## Volume per atom, Young's modulus, Poisson's ratio and transverse speed of sound for a set of crystals of four elements

The volume per atom, Young's modulus, Poisson's ratio and transverse speed of sound given here for 9 crystals of four elements are calculated values, obtained with PBEsol in VASP.

```json
[
  {"crystal": "SrTiAl2O6 (P4/mmm)", "volume per atom (Å³)": 9.80, "Young's modulus (GPa)": 316.44, "Poisson's ratio": 0.234, "transverse speed of sound (km/s)": 5.152},
  {"crystal": "AlB2BiO6 (C2)", "volume per atom (Å³)": 14.09, "Young's modulus (GPa)": 44.42, "Poisson's ratio": 0.256, "transverse speed of sound (km/s)": 2.060},
  {"crystal": "YScIn2N4 (Cm)", "volume per atom (Å³)": 12.68, "Young's modulus (GPa)": 262.95, "Poisson's ratio": 0.257, "transverse speed of sound (km/s)": 3.903},
  {"crystal": "Nb4Co4Sn3Pb (P-43m)", "volume per atom (Å³)": 17.22, "Young's modulus (GPa)": 206.85, "Poisson's ratio": 0.297, "transverse speed of sound (km/s)": 2.912},
  {"crystal": "YInSi2O7 (C2)", "volume per atom (Å³)": 12.47, "Young's modulus (GPa)": 155.72, "Poisson's ratio": 0.323, "transverse speed of sound (km/s)": 3.615},
  {"crystal": "Al2GaAg3S6 (P31m)", "volume per atom (Å³)": 18.03, "Young's modulus (GPa)": 87.41, "Poisson's ratio": 0.327, "transverse speed of sound (km/s)": 2.590},
  {"crystal": "TiPbSeO2 (P4mm)", "volume per atom (Å³)": 17.42, "Young's modulus (GPa)": 96.27, "Poisson's ratio": 0.340, "transverse speed of sound (km/s)": 2.269},
  {"crystal": "ZnCd3Te2S2 (Cmm2)", "volume per atom (Å³)": 27.66, "Young's modulus (GPa)": 47.64, "Poisson's ratio": 0.349, "transverse speed of sound (km/s)": 1.805},
  {"crystal": "Mg4Ag4SbAs3 (P-43m)", "volume per atom (Å³)": 20.54, "Young's modulus (GPa)": 44.15, "Poisson's ratio": 0.399, "transverse speed of sound (km/s)": 1.636}
]
```

Crystals with a larger volume per atom tend to have a lower transverse speed of sound. The tendency is not followed by Al2GaAg3S6 and AlB2BiO6. Although the volume per atom of Al2GaAg3S6 is larger (18.03 Å³ against 14.09 Å³), its transverse speed of sound is higher than that of AlB2BiO6 (2.590 km/s against 2.060 km/s). The largest volume per atom in the table is found for ZnCd3Te2S2 (27.66 Å³), the smallest for SrTiAl2O6 (9.80 Å³).